## Crystals of space group Amm2: density and mean nearest-neighbour distance

The table lists density and mean nearest-neighbour distance for 12 crystals of space group Amm2, calculated with PBE in VASP 6.6.1.

| crystal | density (g/cm³) | mean nearest-neighbour distance (Å) |
|---|---|---|
| Y2GaPb2As | 7.9 | 3.00 |
| Sr4Bi2PN | 5.4 | 2.89 |
| GaTlTeSe | 6.6 | 2.73 |
| Ca2Zr2Se5S | 4.0 | 2.68 |
| Mn2Fe3Ni3Pt4 | 12.8 | 2.62 |
| AlGa3Sb3As | 4.9 | 2.60 |
| Ni3Cu3Sn2 | 9.1 | 2.58 |
| GaInAs2 | 5.2 | 2.54 |
| HfCo3Ir3As4 | 12.8 | 2.41 |
| Ba2TaBiO6 | 7.2 | 2.17 |
| Mg2ZnHgO4 | 5.5 | 2.01 |
| Ta2NbAsO10 | 5.0 | 1.83 |

Sr4Bi2PN and Mg2ZnHgO4 have nearly the same density (5.4 g/cm³ and 5.5 g/cm³) but clearly different mean nearest-neighbour distances (2.89 Å and 2.01 Å). Density and mean nearest-neighbour distance show no clear relation in this table.